The following table holds the electron affinity, ionisation energy and band gap of 7 films that contain tantalum. All values come from calculations with r2SCAN in the unnamed code. The structures come from a prior relaxation with PBEsol.

```
crystal,crystal structure,film,electron affinity (eV),ionisation energy (eV),band gap (eV)
TaInSe2S2(001),P2_1/c,12.7 Å,5.67,6.05,0.4
SrTaNO2(010),Pmc2_1,11.5 Å,3.42,5.68,2.3
TaSi3C4(11-20),P3m1,6.3 Å,3.97,4.66,0.7
TaSiC2(11-20),R3m,6.4 Å,4.04,4.35,0.3
Ta2O5(010),Pmmn,6.5 Å,3.46,5.89,2.4
LiTa2AgTe6(010),C2/m,7.3 Å,4.87,5.04,0.2
Ba2LaTaO6(010),C2/m,6.0 Å,1.97,4.70,2.7
```

Comparing the ionisation energy with the band gap, we see no consistent pattern. Close values of the ionisation energy (4.66 eV for TaSi3C4(11-20), 4.70 eV for Ba2LaTaO6(010)) do not bring close values of the band gap, which are 0.7 eV and 2.7 eV.